# Point defects in crystals that contain sulfur: distance to the site's neighbours and change in volume per atom

Here are 13 point defects in crystals that contain sulfur with their distance to the site's neighbours and change in volume per atom. The values were calculated with LDA, using CP2K.

```
crystal	crystal structure	defect	mean distance to neighbours (Å)	change in volume (%)
TiSeS	P3m1	16.7% Sb	2.8896	1.7
ZrTiSe2S2	P3m1	Br-doped, −3% biaxial strain in the (0001) plane, cell of 24 atoms	2.7064	0.7
ZnPbS2	R-3m	In-doped, −4.5% biaxial strain in the (0001) plane, cell of 32 atoms	2.4285	0.6
Co2NiS4	spinel	Cu-doped, cell of 28 atoms	2.1864	1.2
MoSnS4	P-6m2	Cu-doped, cell of 24 atoms	2.3935	-3.4
Ga3InSe2S2	P3m1	8.33% Ge	2.5477	0.4
MgSnTeS	R3m	Se-doped, cell of 52 atoms	2.7405	0.4
Mo2Te2SeS	P3m1	12.5% Sb	2.7537	-0.8
GeS	R3m	O-doped, cell of 32 atoms	2.6705	-0.9
TiSnS4	P-3m1	As-doped, −1.2% biaxial strain in the (0001) plane, cell of 24 atoms	2.5612	-1.8
ZnS	zinc blende	3.7% Br	2.5808	1.9
Bi3Te2S	P-3m1	P-doped, cell of 48 atoms	2.7523	-1.1
Ga2SeS	R3m	12.5% Cd	2.5000	0.7
```

Of the crystals in the table, TiSeS with 16.7% Sb has the largest distance to the site's neighbours (2.8896 Å) and Cu-doped Co2NiS4 the smallest distance to the site's neighbours (2.1864 Å). Knowing the change in volume per atom of a crystal here tells you little about its distance to the site's neighbours. Averaged over the 3 crystals that contain tellurium, the distance to the site's neighbours is 2.7488 Å. For the remaining crystals the mean is 2.5465 Å.